## Crystals of space group P-3m1 that contain sulfur and their band gap, elastic constant C12 and Young's modulus

The band gap, elastic constant C12 and Young's modulus of 13 crystals of space group P-3m1 that contain sulfur follow. They were calculated with SIESTA, using LDA.

```
crystal,band gap (eV),C12 (GPa),Young's modulus (GPa)
Cd3SeS2,0.00,60.17,100.83
PtSnS4,0.19,58.31,85.70
BaAg2S2,0.99,54.97,60.75
PtSn2S6,0.23,49.88,75.47
HfSnS4,0.56,31.96,66.61
Pb3SeS2,0.22,31.66,87.53
ZrTiS4,0.00,30.14,84.16
HfTiS4,0.00,27.56,80.05
BaNa2S2,3.05,25.99,59.27
K2BaS2,2.78,25.70,41.83
In2SeS,0.46,25.50,43.18
BaLi2S2,2.64,21.58,70.52
ReSeS,0.00,4.28,86.45
```

As a rule, the Young's modulus is lower where the band gap is larger. The rule is not strict. Not every pair fits. For Pb3SeS2 the band gap is 0.22 eV and the Young's modulus is 87.53 GPa. For HfTiS4 they are 0.00 eV and 80.05 GPa. The Young's modulus of Pb3SeS2 is higher, although its band gap is larger. Split the table. The 4 crystals that contain barium average 2.36 eV in band gap. The others average 0.18 eV.